With PBEsol in VASP, the lattice parameter a and formation energy were calculated for 9 crystals of space group P4 that contain oxygen, and the table collects the results. No calculation is needed for the mean atomic mass, which follows from the formula.

| crystal | a (Å) | formation energy (eV/atom) | mean atomic mass (u) |
|---|---|---|---|
| TaV2PO10 | 6.299 | -2.300 | 33.8 |
| CrWMo2O12 | 5.089 | -1.911 | 38.7 |
| TaV2SbO10 | 6.736 | -2.253 | 40.3 |
| CrW2MoO12 | 5.113 | -1.962 | 44.2 |
| BaSrLa2Cu2B2O10 | 5.485 | -2.577 | 45.1 |
| TaV2BiO10 | 6.792 | -2.077 | 46.6 |
| CrW3O12 | 5.152 | -2.003 | 49.7 |
| W3SeO12 | 5.142 | -1.685 | 51.4 |
| W3MoO12 | 5.239 | -2.156 | 52.5 |

A higher formation energy mostly goes with a smaller lattice parameter a. An exception is TaV2BiO10: its formation energy is higher than that of BaSrLa2Cu2B2O10 (-2.077 eV/atom against -2.577 eV/atom), yet its lattice parameter a is larger (6.792 Å against 5.485 Å). At the extremes of lattice parameter a stand TaV2BiO10 with 6.792 Å and CrWMo2O12 with 5.089 Å. The mean lattice parameter a is 6.609 Å for the 3 crystals that contain vanadium and 5.203 Å for all others.

Such calculations leave open whether each crystal here can actually be made, and a few are known only on paper.